# Crystals of three elements and their calculated Fermi velocity and density of states near the Fermi level

For this part of the work we calculated the Fermi velocity and density of states near the Fermi level of 10 crystals of three elements, using LDA as implemented in Elk, and the results are collected in the table below. Before these calculations, the crystal structures had been relaxed with r2SCAN. The column for mean atomic mass is derived from the formulas alone and required no calculation.

```
crystal  structure  mean Fermi velocity (×10⁵ m/s)  mean atomic mass (u)  DOS within 0.2 eV of the Fermi level (states/eV per atom)
Cu2ClF      P4/mmm                             1.9                  45.4                                                      0.189
CdSnS2      P4/mmm                             6.7                  73.8                                                      0.192
Zn2CuAg     P4/mmm                            12.1                  75.5                                                      0.245
LiMg2Hg    Heusler                            11.1                  64.0                                                      0.255
Zn2CuPd     P4/mmm                             8.7                  75.2                                                      0.322
TiAl2Pt     P4/mmm                             3.7                  74.2                                                      0.384
ZrTiN2      P4/mmm                             7.1                  41.8                                                      0.427
NbWMo2      P4/mmm                             7.2                 117.2                                                      0.492
NbVMo2      P4/mmm                             6.7                  83.9                                                      0.684
NbCo2Ir     P4/mmm                             3.2                 100.7                                                      0.842
```

Of all the entries, Zn2CuAg shows the highest Fermi velocity, namely 12.1 ×10⁵ m/s, and Cu2ClF the lowest, namely 1.9 ×10⁵ m/s. The density of states near the Fermi level and the Fermi velocity do not appear to be connected in any clear way for these crystals. Cu2ClF and CdSnS2 have almost the same density of states near the Fermi level (0.189 states/eV per atom and 0.192 states/eV per atom), yet their Fermi velocity differs clearly, at 1.9 ×10⁵ m/s and 6.7 ×10⁵ m/s.